Computed values of Sommerfeld coefficient, quasiparticle mass enhancement and maximum instantaneous d-shell moment for crystals of space group R-3m

The 11 crystals of space group R-3m in the table below are compared by their Sommerfeld coefficient, quasiparticle mass enhancement and maximum instantaneous d-shell moment, which were computed with w2dynamics at the PBEsol+DMFT level. These calculations start from crystal structures which had been relaxed with PBEsol beforehand. DMFT describes the paramagnet at 600 K.

| crystal | Sommerfeld coefficient γ (mJ/(K²·mol of atoms)) | mass enhancement | max. instantaneous moment of a d shell (μB) |
|---|---|---|---|
| CoAg | 46.802 | 5.716 | 1.8 |
| Al2Co5 | 21.707 | 3.296 | 1.8 |
| NiAu | 11.628 | 3.114 | 1.0 |
| AlGaFe3 | 11.612 | 2.991 | 2.1 |
| Co5Cu3 | 21.726 | 2.591 | 1.7 |
| CoNi | 15.732 | 2.249 | 1.6 |
| CoCu3Pt4O8 | 4.336 | 2.135 | 1.2 |
| Ni5Cu3 | 7.735 | 2.133 | 1.0 |
| MnCo | 7.772 | 1.876 | 2.2 |
| VSiO2 | 2.798 | 1.840 | 1.8 |
| CoW | 4.290 | 1.515 | 1.5 |

In most cases, the crystals with a larger quasiparticle mass enhancement are also the ones whose Sommerfeld coefficient is larger, so the two properties tend to rise together. An example that breaks the trend is NiAu, whose quasiparticle mass enhancement of 3.114 is larger than the 2.591 of Co5Cu3, but whose Sommerfeld coefficient of 11.628 mJ/(K²·mol of atoms) is smaller than the 21.726 mJ/(K²·mol of atoms) of Co5Cu3. Of all the crystals in the table, CoAg has the largest quasiparticle mass enhancement at 5.716, while CoW has the smallest quasiparticle mass enhancement at 1.515.